For each of 21 point defects in crystals that contain silicon, the workflow calculated the maximum shift of a host atom and outward shift of the neighbours with PET-OMat-S, using UPET. The results are collected in the following table.

```
crystal,crystal structure,defect,max. shift of a host atom (Å),mean outward shift of neighbours (Å)
Si9Ge,R3m,"Ge-on-Si antisite (site 7 of 9), cell of 40 atoms",0.041,0.03
SiGe,P2_1/m,"Si-on-Ge antisite (next to 1 Ge and 3 Si), +2% biaxial strain in the (001) plane, cell of 64 atoms",0.045,-0.04
NbWSi4,Cmmm,"Nb vacancy, cell of 35 atoms",0.074,-0.04
Cu2SiTe3,Imm2,"Cu-on-Si antisite, cell of 30 atoms",0.079,-0.02
Ti3TaSi4,Pmmm,"Si vacancy (site 2 of 2), cell of 31 atoms",0.085,-0.03
LaFeSi,P4/nmm,"Fe vacancy, cell of 23 atoms",0.104,-0.07
PtIrSi2,P2_1/m,"Ir vacancy, cell of 31 atoms",0.151,-0.06
W2Mo2Si5Ge3,Pm,"Si-on-W antisite (next to 4 Ge and 6 Si), cell of 24 atoms",0.152,0.04
SiGe2Sn3N8,C2/m,"Si-on-Sn antisite (6-fold site), cell of 28 atoms",0.196,-0.18
MoSi2C3,P3m1,"Si vacancy (site 4 of 4), cell of 47 atoms",0.223,0.19
Si4SnC5,I-4,"C-on-Si antisite, cell of 40 atoms",0.231,-0.22
Si3Ge,P3m1,"Si vacancy (next to 3 Ge and 1 Si), cell of 35 atoms",0.243,-0.20
Mg2SiSnN4,I-4,"Sn-on-Si antisite, cell of 32 atoms",0.274,0.27
Ni3PdSi2Ge2,Pm,"Pd vacancy, cell of 31 atoms",0.290,-0.09
Si3Sn,P-6m2,"Si vacancy (next to 1 Si and 3 Sn), cell of 31 atoms",0.412,-0.27
BaSi2,P4_332,"Si vacancy, cell of 23 atoms",0.535,0.10
Si7Ge4C,Cm,"Si vacancy (site 3 of 7), cell of 35 atoms",0.651,0.16
ScInSi2O7,C2,"Si vacancy, cell of 32 atoms",1.124,0.33
Si4GeSnN8,Pm,"N vacancy (site 2 of 8), cell of 27 atoms",1.228,-0.05
Si3Ge7,R3m,"Ge vacancy (site 1 of 7), cell of 39 atoms",2.077,-0.62
SiGe2,C2/m,"Ge vacancy (site 3 of 4), cell of 35 atoms",2.196,-0.60
```

Of the crystals in the table, the Ge vacancy in SiGe2 has the largest maximum shift of a host atom, at 2.196 Å, and the Ge-on-Si antisite in Si9Ge the smallest maximum shift of a host atom, at 0.041 Å. The outward shift of the neighbours gives little indication of the maximum shift of a host atom here, since the two do not follow each other in any clear way.